The calculations used PBE in VASP and cover 11 bismuth vacancies. For each, the table gives the defect formation energy and density of states near the Fermi level.

\begin{tabular}{lrrrr}
\hline
crystal & crystal structure & defect & defect formation energy (eV) & DOS within 0.4 eV of the Fermi level (states/eV per atom) \\
\hline
YRuBi & half-Heusler & Bi vacancy, cell of 23 atoms & 2.87 & 1.001 \\
BaPd2BiSb & Pmm2 & Bi vacancy (4-fold site), cell of 29 atoms & 1.10 & 0.538 \\
Rb2Bi3 & Fmmm & Bi vacancy (6-fold site), cell of 29 atoms & 1.02 & 0.499 \\
NaBi & P4/mmm & Bi vacancy, cell of 31 atoms & 0.75 & 0.412 \\
ZnSnBi2 & R3m & Bi vacancy (next to 3 Sn and 1 Zn), cell of 27 atoms & 1.46 & 0.388 \\
Pt3Bi2S2 & I2\_13 & Bi vacancy, cell of 27 atoms & 1.27 & 0.280 \\
Ga2InBi3 & P3m1 & Bi vacancy (next to 4 Ga), cell of 23 atoms & 1.77 & 0.259 \\
CuBiTeO & P4/nmm & Bi vacancy, cell of 31 atoms & 0.18 & 0.259 \\
LaLuPt2Bi2 & R3m & Bi vacancy (10-fold site), cell of 23 atoms & 2.65 & 0.240 \\
GaInBiAs & Pmm2 & Bi vacancy, +2.4\% biaxial strain in the (100) plane, cell of 31 atoms & 1.06 & 0.213 \\
BaBiO3 & C2/m & Bi vacancy (site 1 of 2), cell of 29 atoms & 4.29 & 0.103 \\
\hline
\end{tabular}

We find no clear link between the defect formation energy and the density of states near the Fermi level in this set. The highest density of states near the Fermi level in the table belongs to the Bi vacancy in YRuBi, at 1.001 states/eV per atom, and the lowest density of states near the Fermi level to the Bi vacancy in BaBiO3, at 0.103 states/eV per atom. Each defect is neutral. The reported energies correspond to exchange of atoms with the pure elements.